The following table contains formation energy and lattice parameter a for 10 crystals of the Cu3Au type. The values were calculated with SIESTA at the revPBE level.

```
crystal,formation energy (eV/atom),a (Å)
PdIr3,0.1954,3.90
Al3In,0.1758,4.26
Pd3Ir,0.1558,3.93
Sr3Ca,0.0053,5.79
LuMg3,-0.0174,4.64
CaTl3,-0.2151,4.99
CaPb3,-0.3377,5.05
CaSn3,-0.3558,4.85
CaBi3,-0.3889,5.08
LaPb3,-0.4075,5.06
```

Where the lattice parameter a is larger, the formation energy is, as a rule, lower. Against this trend, the formation energy of Sr3Ca (0.0053 eV/atom) is higher than that of CaSn3 (−0.3558 eV/atom), even though the lattice parameter a of Sr3Ca (5.79 Å) is larger than that of CaSn3 (4.85 Å).